**Results for crystals of three elements: mean nearest-neighbour distance, basal-plane phonon-limited resistivity at 300 K and c-axis product of resistivity and mean free path**

The table lists the mean nearest-neighbour distance, basal-plane phonon-limited resistivity at 300 K and c-axis product of resistivity and mean free path of 6 crystals of three elements, calculated with PBEsol in the unnamed code.

| crystal | mean nearest-neighbour distance (Å) | basal-plane phonon-limited resistivity at 300 K (μΩ cm) | c-axis product of resistivity and mean free path (×10⁻¹⁶ Ω m²) |
|---|---|---|---|
| Hf2Al3Ni (R-3m) | 2.67 | 44 | 10.8 |
| TiTa3Ru2 (P4/mmm) | 2.73 | 32 | 22.2 |
| Ta2Al3Pt (R-3m) | 2.64 | 22 | 14.4 |
| AlNiCu (P3m1) | 2.46 | 9 | 8.1 |
| TiTaRe2 (P4mm) | 2.70 | 8 | 10.9 |
| AlNiCu2 (P4/mmm) | 2.50 | 6 | 8.0 |

Of all entries, TiTa3Ru2 reaches the largest mean nearest-neighbour distance (2.73 Å), while AlNiCu shows the smallest (2.46 Å). Where the c-axis product of resistivity and mean free path is larger, the mean nearest-neighbour distance is mostly larger too. The tendency does not hold between Ta2Al3Pt and Hf2Al3Ni: the c-axis product of resistivity and mean free path is 14.4 ×10⁻¹⁶ Ω m² for Ta2Al3Pt and 10.8 ×10⁻¹⁶ Ω m² for Hf2Al3Ni, but the mean nearest-neighbour distance is 2.64 Å for Ta2Al3Pt and 2.67 Å for Hf2Al3Ni, so Ta2Al3Pt has the smaller mean nearest-neighbour distance.